**The defect formation energy and maximum shift of a host atom of point defects in crystals that contain sulfur as calculated**

The table below lists the defect formation energy and maximum shift of a host atom of 6 point defects in crystals that contain sulfur, as I calculated them with rVV10 in the unnamed code.

```
crystal,crystal structure,defect,defect formation energy (eV),max. shift of a host atom (Å)
WMo3S8,P-6m2,"W interstitial, cell of 49 atoms",5.68,0.245
Hf2TaSnS8,P3m1,"Sn-on-Hf antisite (site 1 of 2), cell of 48 atoms",4.11,0.056
Hf4TaTe4S6,P-3m1,"Te interstitial, cell of 46 atoms",2.83,0.637
Sb6Te4Se4S,Cm,"S interstitial, cell of 31 atoms",1.01,0.865
W2Mo2Se5S3,P3m1,"Mo-on-W antisite (site 1 of 2), cell of 36 atoms",-0.33,0.008
Hf2PtS6,P-3m1,"Hf-on-Pt antisite, cell of 36 atoms",-2.84,0.157
```

Knowing the maximum shift of a host atom of a crystal in this table tells little about its defect formation energy. In this table the largest maximum shift of a host atom belongs to the S interstitial in Sb6Te4Se4S, with 0.865 Å, and the smallest maximum shift of a host atom to the Mo-on-W antisite in W2Mo2Se5S3, with 0.008 Å.